### Computed maximum zone-centre phonon frequency without LO shift and elastic constant C33 of crystals of space group P4/mmm

We compute the maximum zone-centre phonon frequency without LO shift and elastic constant C33 of 14 crystals of space group P4/mmm with PET-OMAD-S, using UPET 0.3.1, and collect the results in the table. These results leave open whether all of the crystals can be made. Several exist only on paper.

| crystal | max. phonon at Γ, no LO shift (cm⁻¹) | C33 (GPa) |
|---|---|---|
| V2SiC | 563.43 | 422 |
| ScGaN2 | 564.32 | 364 |
| Ti2TaRu3 | 331.09 | 342 |
| ZrAlC2 | 678.24 | 342 |
| LiZnPt6 | 371.92 | 281 |
| Zr3Pd5 | 201.99 | 245 |
| Zn2AsH | 644.89 | 180 |
| Ti2Al5W | 338.64 | 177 |
| Y2InPdGe4 | 216.72 | 142 |
| Ca6SbPCl6 | 317.20 | 92 |
| Li2Mg3As2Se | 398.42 | 85 |
| La6MgSi | 179.85 | 52 |
| Zn4HgAs3 | 202.64 | 48 |
| Cs2AgSbI6 | 118.20 | 31 |

The maximum zone-centre phonon frequency without LO shift reaches its maximum for ZrAlC2 (678.24 cm⁻¹) and its minimum for Cs2AgSbI6 (118.20 cm⁻¹). A higher maximum zone-centre phonon frequency without LO shift tends to go with a higher elastic constant C33 in this set. An exception is Li2Mg3As2Se, whose maximum zone-centre phonon frequency without LO shift of 398.42 cm⁻¹ is higher than that of Zr3Pd5 (201.99 cm⁻¹), while its elastic constant C33, 85 GPa, is lower than that of Zr3Pd5, 245 GPa. The maximum zone-centre phonon frequency without LO shift barely separates Zr3Pd5 (201.99 cm⁻¹) from Zn4HgAs3 (202.64 cm⁻¹), yet their elastic constant C33 differs clearly, at 245 GPa and 48 GPa.